We calculated the band gap and effective hole mass of 8 crystals that contain sulfur with PBEsol+D3(BJ) in SIESTA 5.4.2 and give the results in the table. These values rest on structures relaxed earlier with PBE. The mean atomic mass is not a calculated result. It follows directly from the formula.

```
crystal,mean atomic mass (u),band gap (eV),hole mass (mₑ)
CsAgH4SO5 (Cm),29.7,2.98,4.463
Na4SiGeS4O2 (Cm),29.4,2.42,1.766
InPS4 (I-4),45.7,2.30,0.907
Na4SiGeS6 (Cm),32.1,2.23,1.531
ZnS (P6_3mc),48.7,2.17,0.399
Na4SiGeS5O (Cm),30.7,2.08,1.247
AlAgSeS (Cc),61.5,1.54,0.498
Zn5CdSeS5 (P3m1),56.5,1.29,0.428
```

Crystals with a higher mean atomic mass mostly have a smaller effective hole mass, though not in every case. Compare AlAgSeS and ZnS: the mean atomic mass is 61.5 u for AlAgSeS and 48.7 u for ZnS, while the effective hole mass is 0.498 mₑ and 0.399 mₑ. So here the higher mean atomic mass goes with the larger effective hole mass. Split by whether they contain oxygen, the crystals give mean effective hole masses of 2.492 mₑ (the 3 that do) and 0.753 mₑ (the rest). CsAgH4SO5 and Na4SiGeS4O2 have nearly the same mean atomic mass, 29.7 u and 29.4 u, yet their effective hole masses clearly differ: 4.463 mₑ and 1.766 mₑ.